Density of states near the Fermi level and maximum atomic spin moment of point defects in crystals that contain cobalt

This table gives calculated values of the density of states near the Fermi level and maximum atomic spin moment for 7 point defects in crystals that contain cobalt. The calculations used PBEsol as implemented in GPAW 26.7.0.

```
crystal      crystal structure                        defect  DOS within 0.4 eV of the Fermi level (states/eV per atom)  max. spin moment of an atom (μB)
Co                         fcc    Rh-doped, cell of 27 atoms                                                      1.194                             1.677
Fe5Co2Ni2Pt               P4mm                        20% Au                                                      0.948                             2.761
Ti3AlCo4                 Im-3m    Ge-doped, cell of 32 atoms                                                      0.889                             0.590
AlCo                     P-3m1                      16.7% Sn                                                      0.884                             1.876
CoCu                      R-3m                        25% Al                                                      0.825                             1.261
Fe2CoNiB4                   Pm                        25% Ga                                                      0.475                             0.000
Al2CoIr                 P4/mmm  Co vacancy, cell of 31 atoms                                                      0.298                             0.118
```

- The largest maximum atomic spin moment in the table belongs to Fe5Co2Ni2Pt with 20% Au (2.761 μB), the smallest to Fe2CoNiB4 with 25% Ga (0.000 μB).
- Crystals with a larger maximum atomic spin moment tend to have a higher density of states near the Fermi level as well.
- Fe5Co2Ni2Pt with 20% Au and Rh-doped Co go against this tendency. The maximum atomic spin moment of Fe5Co2Ni2Pt with 20% Au is larger (2.761 μB against 1.677 μB), while its density of states near the Fermi level is lower: 0.948 states/eV per atom against 1.194 states/eV per atom.